Computed density and volume per atom across crystals that contain carbon

Using SevenNet 0.13.0 with SevenNet-l3i5, we computed the density and volume per atom for a set of 13 crystals that contain carbon, listed in the table that follows. The column with the mean atomic mass needs no calculation, since it follows from the chemical formula.

```json
[
  {"crystal": "SiCO4", "structure": "P4/nbm", "mean atomic mass (u)": 17, "density (g/cm³)": 4.0, "volume per atom (Å³)": 7.214},
  {"crystal": "SiCO4", "structure": "C2", "mean atomic mass (u)": 17, "density (g/cm³)": 2.1, "volume per atom (Å³)": 14.032},
  {"crystal": "TiVC2", "structure": "P4/mmm", "mean atomic mass (u)": 31, "density (g/cm³)": 5.3, "volume per atom (Å³)": 9.555},
  {"crystal": "V2GeC", "structure": "P6_3/mmc", "mean atomic mass (u)": 47, "density (g/cm³)": 6.5, "volume per atom (Å³)": 11.956},
  {"crystal": "Nb2CN", "structure": "P4/mmm", "mean atomic mass (u)": 53, "density (g/cm³)": 7.8, "volume per atom (Å³)": 11.252},
  {"crystal": "HfCr2CN2", "structure": "P3m1", "mean atomic mass (u)": 54, "density (g/cm³)": 9.0, "volume per atom (Å³)": 9.886},
  {"crystal": "Zr4AlGeC2", "structure": "P-6m2", "mean atomic mass (u)": 61, "density (g/cm³)": 5.9, "volume per atom (Å³)": 17.179},
  {"crystal": "TiTaCN", "structure": "R3m", "mean atomic mass (u)": 64, "density (g/cm³)": 10.0, "volume per atom (Å³)": 10.545},
  {"crystal": "GeSe4C", "structure": "C2", "mean atomic mass (u)": 67, "density (g/cm³)": 3.9, "volume per atom (Å³)": 28.196},
  {"crystal": "TiNbW2C4", "structure": "Pmm2", "mean atomic mass (u)": 70, "density (g/cm³)": 10.8, "volume per atom (Å³)": 10.740},
  {"crystal": "ZrHfC2", "structure": "R-3m", "mean atomic mass (u)": 73, "density (g/cm³)": 9.5, "volume per atom (Å³)": 12.897},
  {"crystal": "Ta2NbCN2", "structure": "P3m1", "mean atomic mass (u)": 82, "density (g/cm³)": 12.2, "volume per atom (Å³)": 11.200},
  {"crystal": "TaGaGeC", "structure": "R3m", "mean atomic mass (u)": 84, "density (g/cm³)": 8.1, "volume per atom (Å³)": 17.229}
]
```

The density spans from 2.1 g/cm³ for SiCO4 (C2) up to 12.2 g/cm³ for Ta2NbCN2. As a rule, though not without exceptions, a crystal with a higher density in this table also has a higher mean atomic mass.

Compare V2GeC with GeSe4C: the density is higher for V2GeC (6.5 g/cm³ against 3.9 g/cm³), while the mean atomic mass is lower (47 u against 67 u). Why is GeSe4C less dense than V2GeC when its atoms are heavier? Each atom takes up more room (28.196 Å³ against 11.956 Å³), and that outweighs the extra mass. The mean density is 10.3 g/cm³ among the 3 crystals that contain niobium and 6.4 g/cm³ among the rest.